The table below lists mean nearest-neighbour distance and surface energy for 18 films with (110) faces that contain sulfur. All values were calculated with MACE-MPA-0 in MACE 0.3.16.

| crystal | crystal structure | film | mean nearest-neighbour distance (Å) | surface energy (J/m²) |
|---|---|---|---|---|
| BaS(110) | rock salt | 11.2 Å | 3.129 | 0.7 |
| PbS(110) | rock salt | 6.3 Å | 2.924 | 0.5 |
| CeS(110) | rock salt | 5.9 Å | 2.803 | 1.1 |
| PbSnS2(110) | Pmc2_1 | 11.9 Å | 2.674 | 0.1 |
| Pb6SeS5(110) | P2/m | 3.7 Å | 2.657 | 0.4 |
| MgS(110) | rock salt | 9.2 Å | 2.536 | 0.8 |
| ZrSnS4(110) | Imma | 10.3 Å | 2.480 | 0.4 |
| Li2S(110) | antifluorite | 12.0 Å | 2.433 | 0.5 |
| SnS2(110) | I-42d | 13.0 Å | 2.380 | 0.4 |
| CdZnS2(110) | I-42d | 4.0 Å | 2.338 | 0.3 |
| AgGaS2(110) | I-42d | 8.2 Å | 2.329 | 0.3 |
| NaS2(110) | I-42d | 3.4 Å | 2.326 | 0.2 |
| NiCuSe2S2(110) | P2/m | 5.8 Å | 2.295 | 0.2 |
| PaSO(110) | half-Heusler | 4.2 Å | 2.283 | −0.3 |
| Zn2SO(110) | P4/mmm | 7.1 Å | 2.217 | −0.1 |
| FeNiS4(110) | P2/m | 5.4 Å | 2.201 | 0.3 |
| LiPS3(110) | C2/m | 5.6 Å | 2.122 | 0.0 |
| AgPS3(110) | C2/m | 5.7 Å | 2.121 | 0.0 |

Crystals with a higher surface energy mostly have a larger mean nearest-neighbour distance as well. It is a tendency, not a strict rule. SnS2(110) and PbSnS2(110) go against this. SnS2(110) has the higher surface energy, 0.4 J/m² against 0.1 J/m². Yet its mean nearest-neighbour distance is smaller, 2.380 Å against 2.674 Å. The surface energy ranges from −0.3 J/m² for PaSO(110) to 1.1 J/m² for CeS(110).